We take 11 crystals of space group C2/m and compare their minimum direct gaps, calculated with WC using FLEUR MaX-R8.1. We used structures already relaxed with PBEsol and did not relax them again. Mean atomic mass is read off the composition, so it is not a result of the runs.

```
crystal     mean atomic mass (u)  minimum direct gap (eV)
Pb6Te3Se2S                 151.3                     0.41
Pb4TeSe3                   149.2                     0.29
AlGa2Au3O6                  71.1                     0.50
HfTiSn2O8                   49.3                     2.01
ScGaCu2O4                   38.2                     1.37
YSc6InN8                    36.6                     0.34
Sc6GaInN8                   35.4                     0.59
Sc6AlInN8                   32.7                     0.53
Si3SnO8                     27.6                     3.32
Mg3ZnO4                     25.3                     3.67
Al2O3                       20.4                     4.84
```

Al2O3 has the largest minimum direct gap in the table, 4.84 eV, while Pb4TeSe3 has the smallest, 0.29 eV. Mean atomic mass and minimum direct gap roughly move against each other: where the mean atomic mass is higher, the minimum direct gap is mostly smaller.

The trend fails for HfTiSn2O8 and Sc6AlInN8. HfTiSn2O8 leads in mean atomic mass, 49.3 u to 32.7 u, and yet its minimum direct gap of 2.01 eV is larger than the 0.53 eV of Sc6AlInN8. Averaged over the 6 crystals that contain oxygen, the minimum direct gap is 2.62 eV, against 0.43 eV for the rest.